Crystals that contain tin: volumes per atom

Below are volumes per atom of 9 crystals that contain tin, calculated with PET-MAD-S 1.6 using UPET. Unlike the other columns, the mean atomic mass needs no calculation beyond the formula.

<table>
<tr><th>crystal</th><th>structure</th><th>volume per atom (Å³)</th><th>mean atomic mass (u)</th></tr>
<tr><td>WSnO5</td><td>Pmn2_1</td><td>13.97</td><td>54.6</td></tr>
<tr><td>Si3SnO8</td><td>Cmmm</td><td>8.81</td><td>27.6</td></tr>
<tr><td>CsSnF3</td><td>cubic perovskite</td><td>21.13</td><td>61.7</td></tr>
<tr><td>Sn4Se5S3</td><td>P1</td><td>30.32</td><td>80.5</td></tr>
<tr><td>K2Sn2O3</td><td>I2_13</td><td>20.80</td><td>51.9</td></tr>
<tr><td>HgSnTeSe</td><td>Ima2</td><td>29.80</td><td>131.5</td></tr>
<tr><td>Si4GeSn3</td><td>P2</td><td>25.57</td><td>67.6</td></tr>
<tr><td>Ge3Sn5</td><td>P-43m</td><td>30.68</td><td>101.4</td></tr>
<tr><td>Ge3Sn</td><td>Pmn2_1</td><td>25.95</td><td>84.1</td></tr>
</table>

The volume per atom is largest for Ge3Sn5 and smallest for Si3SnO8, at 30.68 Å³ and 8.81 Å³ respectively. On the whole, mean atomic mass follows volume per atom: where the volume per atom is larger, the mean atomic mass tends to be higher. Compare Sn4Se5S3 with HgSnTeSe. Sn4Se5S3 has the larger volume per atom, 30.32 Å³ against 29.80 Å³, and still its mean atomic mass of 80.5 u is lower than the 131.5 u of HgSnTeSe. For the 3 entries that contain oxygen, the mean volume per atom comes to 14.53 Å³, while the rest come to 27.24 Å³. Similar volumes per atom (30.32 Å³ for Sn4Se5S3, 29.80 Å³ for HgSnTeSe) do not bring similar mean atomic masses here: 80.5 u against 131.5 u.